### Data on crystals that contain iodine: minimum optical phonon frequency, density and maximum zone-centre phonon frequency without LO shift

The following data cover 13 crystals that contain iodine. Their minimum optical phonon frequency, density and maximum zone-centre phonon frequency without LO shift were calculated with PBEsol, using VASP.

<table>
<tr><th>crystal</th><th>structure</th><th>min. optical phonon at Γ (cm⁻¹)</th><th>density (g/cm³)</th><th>max. phonon at Γ, no LO shift (cm⁻¹)</th></tr>
<tr><td>MgScSe2I</td><td>P2/m</td><td>-103.3</td><td>4.3</td><td>288</td></tr>
<tr><td>Na2PtI6</td><td>Fm-3m</td><td>-71.6</td><td>5.1</td><td>190</td></tr>
<tr><td>TlPbI3</td><td>cubic perovskite</td><td>-42.1</td><td>5.6</td><td>101</td></tr>
<tr><td>MgScTe2I</td><td>I-4m2</td><td>-25.3</td><td>4.4</td><td>279</td></tr>
<tr><td>Cs2ZrI6</td><td>Fm-3m</td><td>13.6</td><td>4.8</td><td>180</td></tr>
<tr><td>CaHgAsI</td><td>Pmm2</td><td>23.6</td><td>4.8</td><td>235</td></tr>
<tr><td>Cu4I3Cl</td><td>Cm</td><td>30.4</td><td>5.7</td><td>207</td></tr>
<tr><td>SrCaSbI</td><td>Pmmm</td><td>40.8</td><td>4.5</td><td>166</td></tr>
<tr><td>NaIO2F2</td><td>Cmcm</td><td>44.2</td><td>3.9</td><td>828</td></tr>
<tr><td>Li6I3N</td><td>P-3m1</td><td>44.4</td><td>3.8</td><td>696</td></tr>
<tr><td>Zn2PI</td><td>P3m1</td><td>46.8</td><td>4.8</td><td>352</td></tr>
<tr><td>NaBiPI</td><td>R3m</td><td>56.2</td><td>5.6</td><td>261</td></tr>
<tr><td>Mg3CdI2N2</td><td>Cmm2</td><td>62.9</td><td>4.4</td><td>571</td></tr>
</table>

Where the density is higher, the maximum zone-centre phonon frequency without LO shift is generally lower. The tendency does not hold for NaBiPI and SrCaSbI. Here the crystal with the higher density, NaBiPI (5.6 g/cm³ against 4.5 g/cm³), has the higher maximum zone-centre phonon frequency without LO shift (261 cm⁻¹ against 166 cm⁻¹). The highest density in the table belongs to Cu4I3Cl, at 5.7 g/cm³, and the lowest to Li6I3N, at 3.8 g/cm³. By convention, the phonon frequencies tabulated here are given as negative where they are imaginary. A structure with such a frequency is not stable in this form.